Here the calculated minimum direct gaps are shown for 9 crystals of space group I4/m. The values come from TPSS calculations carried out in VASP. The calculations start from structures that were relaxed earlier with PBE. The mean atomic mass is taken from the formula of each crystal and does not come from the calculations.

```json
[
  {"crystal": "Sr2PtTeO6", "mean atomic mass (u)": 59, "minimum direct gap (eV)": 0.178},
  {"crystal": "Sr2VBiO6", "mean atomic mass (u)": 53, "minimum direct gap (eV)": 0.880},
  {"crystal": "Sc4InN5", "mean atomic mass (u)": 36, "minimum direct gap (eV)": 1.533},
  {"crystal": "MgCd2MoO6", "mean atomic mass (u)": 44, "minimum direct gap (eV)": 1.897},
  {"crystal": "MgMoPb2O6", "mean atomic mass (u)": 63, "minimum direct gap (eV)": 2.027},
  {"crystal": "Sr2MgMoO6", "mean atomic mass (u)": 39, "minimum direct gap (eV)": 2.238},
  {"crystal": "Ca2MgMoO6", "mean atomic mass (u)": 30, "minimum direct gap (eV)": 2.409},
  {"crystal": "Sr2TaBiO6", "mean atomic mass (u)": 66, "minimum direct gap (eV)": 2.767},
  {"crystal": "Sr2ZrSnO6", "mean atomic mass (u)": 48, "minimum direct gap (eV)": 4.050}
]
```

In this table, the mean atomic mass and the minimum direct gap show no clear relation to each other. Looking at the minimum direct gap column, Sr2ZrSnO6 comes out on top with 4.050 eV and Sr2PtTeO6 at the bottom with 0.178 eV.